**Computed bulk modulus, Young's modulus and density for crystals of two elements**

In Quantum ESPRESSO 7.5, with PBEsol, the bulk modulus, Young's modulus and density were calculated for 8 crystals of two elements, and the table reports the results.

| crystal | structure | bulk modulus (GPa) | Young's modulus (GPa) | density (g/cm³) |
|---|---|---|---|---|
| MgH2 | rutile | 51.67 | 80.83 | 1.454 |
| Li3Pb | Fm-3m | 27.36 | 44.71 | 5.234 |
| LaGe | Pnma | 70.68 | 103.26 | 6.777 |
| LaAg | CsCl type | 58.43 | 39.07 | 7.747 |
| RuTe2 | Pnnm | 123.79 | 183.34 | 8.666 |
| Nb3In | Fm-3m | 167.60 | 28.76 | 8.959 |
| TaV | CsCl type | 202.01 | 141.46 | 12.567 |
| TaW7 | Im-3m | 314.11 | 397.46 | 19.214 |

In general, a higher density goes with a higher bulk modulus in this table. With a density of 5.234 g/cm³, Li3Pb exceeds MgH2 (1.454 g/cm³) in this respect, yet the bulk modulus of Li3Pb, 27.36 GPa, is lower than that of MgH2, 51.67 GPa.